This table holds the minimum direct gaps of 17 crystals that contain sulfur. The numbers come from B3PW91 calculations run in PySCF 2.15.1. We did not relax the structures with the same method. The relaxation was done before, with PBEsol. The mean atomic mass is not a calculated result. It follows from the formula.

<table>
<tr><th>crystal</th><th>minimum direct gap (eV)</th><th>mean atomic mass (u)</th></tr>
<tr><td>HfTiS4 (I-4)</td><td>3.2</td><td>59</td></tr>
<tr><td>Rb2S (antifluorite)</td><td>3.9</td><td>68</td></tr>
<tr><td>KNbS3 (R3m)</td><td>2.5</td><td>46</td></tr>
<tr><td>Pb2SeS (C2/m)</td><td>1.0</td><td>131</td></tr>
<tr><td>Ge2TeS (Cm)</td><td>1.3</td><td>76</td></tr>
<tr><td>Ba2SeS (P4/mmm)</td><td>3.3</td><td>96</td></tr>
<tr><td>K2BaS2 (P-3m1)</td><td>4.4</td><td>56</td></tr>
<tr><td>Cd3HgSeS3 (Pm)</td><td>1.6</td><td>89</td></tr>
<tr><td>CdHgS2 (P3m1)</td><td>1.4</td><td>94</td></tr>
<tr><td>Rb2S (P6_3/mmc)</td><td>3.5</td><td>68</td></tr>
<tr><td>Cd2TeS (P3m1)</td><td>1.1</td><td>96</td></tr>
<tr><td>HgS (zinc blende)</td><td>0.4</td><td>116</td></tr>
<tr><td>Cd4Te2SeS (Pm)</td><td>1.2</td><td>102</td></tr>
<tr><td>CdZnS2 (P3m1)</td><td>2.7</td><td>60</td></tr>
<tr><td>Pb4Te3S (Pm)</td><td>1.2</td><td>155</td></tr>
<tr><td>ZnS (zinc blende)</td><td>3.6</td><td>49</td></tr>
<tr><td>CdS (zinc blende)</td><td>2.3</td><td>72</td></tr>
</table>

As a rule, a higher mean atomic mass comes with a smaller minimum direct gap. There may be exceptions. Compare Rb2S (antifluorite) (mean atomic mass 68 u, minimum direct gap 3.9 eV) with KNbS3 (mean atomic mass 46 u, minimum direct gap 2.5 eV). Rb2S (antifluorite) has the higher mean atomic mass, yet the larger minimum direct gap. Likewise, Ba2SeS does not follow the trend when set against CdS. Its mean atomic mass is higher (96 u versus 72 u). But its minimum direct gap is larger (3.3 eV versus 2.3 eV). Of all crystals in the table, K2BaS2 has the largest minimum direct gap (4.4 eV). HgS has the smallest minimum direct gap (0.4 eV).